## Table of bulk modulus, Debye temperature and estimated Vickers hardness for crystals that contain germanium

For 13 crystals that contain germanium, bulk modulus, Debye temperature and estimated Vickers hardness were computed with PET-OMAD-S, using UPET, and are collected below.

```
crystal	bulk modulus (GPa)	elastic Debye temperature (K)	estimated Vickers hardness (GPa)
Si3GeSn3 (Cm)	58.60	268.15	4.0
Ge5SnC6 (Cm)	167.48	638.35	18.8
Si3Ge7 (R3m)	70.87	365.77	6.5
Si3GeSn2 (Imm2)	62.47	303.68	4.7
Si5Ge3C2 (I-4m2)	111.97	523.82	9.5
Si5Ge4Sn (R3m)	71.16	354.16	5.6
Si8GeSn3 (C2)	69.37	352.34	5.4
Ge3C (Pmn2_1)	100.50	414.98	8.9
Ge5C3 (P-43m)	132.23	526.99	13.2
GeSn4C (P3m1)	54.35	191.60	2.6
Si5Ge5Sn2 (Cm)	66.81	326.56	5.3
Si11Ge (C2)	85.99	530.80	7.5
SiGe7Sn4 (P3m1)	53.51	253.21	4.1
```

- Looking down the bulk modulus column, the values run from 53.51 GPa for SiGe7Sn4 to 167.48 GPa for Ge5SnC6.
- Crystals with a higher estimated Vickers hardness tend to have a higher bulk modulus as well, though not in every case.
- An exception is Si3Ge7 against Si5Ge4Sn. Its estimated Vickers hardness is higher (6.5 GPa against 5.6 GPa), yet its bulk modulus is lower (70.87 GPa against 71.16 GPa).
- Those that contain carbon, 5 in number, average a bulk modulus of 113.31 GPa. For the other crystals the mean is 67.35 GPa.